Density and minimum direct gap, calculated with WC in GPAW, for 14 crystals that contain niobium. Values are below.

```
crystal           structure  density (g/cm³)  minimum direct gap (eV)
Li2NbVO6                 R3              4.2                    2.701
NaNbO3                 P4mm              4.4                    2.582
NaNbO3     cubic perovskite              4.5                    2.389
KNbO3                  P4mm              4.7                    2.450
KNbO3      cubic perovskite              4.7                    2.172
CsNbO3                 P4mm              5.2                    2.636
RbNbO3     cubic perovskite              5.8                    1.950
K2TaNbO6             P4/mmm              5.9                    1.957
Li2NbBiO6                R3              6.2                    1.792
NbRhSi         half-Heusler              7.4                    0.775
Cs2TaNbO6            P4/mmm              7.7                    1.354
NbRhGe         half-Heusler              8.6                    0.973
NbRhSn         half-Heusler              9.0                    0.906
NbRhPb         half-Heusler             11.1                    1.013
```

For density, NbRhPb is at the top with 11.1 g/cm³ and Li2NbVO6 at the bottom with 4.2 g/cm³. Trend: higher density, smaller minimum direct gap. It holds for most rows, not all. CsNbO3 is an exception with respect to NaNbO3 (cubic perovskite). Its density is higher (5.2 g/cm³ against 4.5 g/cm³), but its minimum direct gap is larger (2.636 eV against 2.389 eV). A further exception is NbRhPb versus NbRhSi. NbRhPb has density 11.1 g/cm³ and minimum direct gap 1.013 eV. NbRhSi has density 7.4 g/cm³ and minimum direct gap 0.775 eV. The higher density goes with the larger minimum direct gap here too. Of these crystals, 10 contain oxygen. Their densities average 5.3 g/cm³, against 9.0 g/cm³ for the others.